Below are 8 films that contain titanium with their density of states near the Fermi level and work function, each calculated with optB88-vdW using CP2K 2026.2. The geometries rest on a prior relaxation with r2SCAN, a different method from the one used for the values.

| crystal | crystal structure | film | DOS within 0.2 eV of the Fermi level (states/eV per atom) | work function (eV) |
|---|---|---|---|---|
| TiPt3(111) | Cu3Au type | 11.3 Å | 0.5 | 5.4 |
| TiRu2Si(110) | Heusler | 14.7 Å | 0.3 | 4.6 |
| Hf3Ti2C5(010) | Immm | 9.0 Å | 0.2 | 4.4 |
| TiNbC2(110) | P4/mmm | 8.8 Å | 0.3 | 4.2 |
| TiTaCN(11-20) | R3m | 4.6 Å | 0.5 | 4.2 |
| Ti3MoN2(010) | Imm2 | 6.2 Å | 0.9 | 3.6 |
| ZrHfTiN3(11-20) | P3m1 | 4.7 Å | 0.6 | 3.5 |
| ZrTiN2(110) | P4/mmm | 4.4 Å | 0.6 | 2.8 |

No crystal here exceeds TiPt3(111) in work function (5.4 eV), and none falls below ZrTiN2(110) (2.8 eV). The table shows a tendency for the density of states near the Fermi level to be lower when the work function is larger. Compared with Hf3Ti2C5(010), TiPt3(111) has a larger work function (5.4 eV against 4.4 eV) and still a density of states near the Fermi level that is higher (0.5 states/eV per atom against 0.2 states/eV per atom). The mean work function is 3.5 eV for the 4 crystals that contain nitrogen and 4.7 eV for all other entries.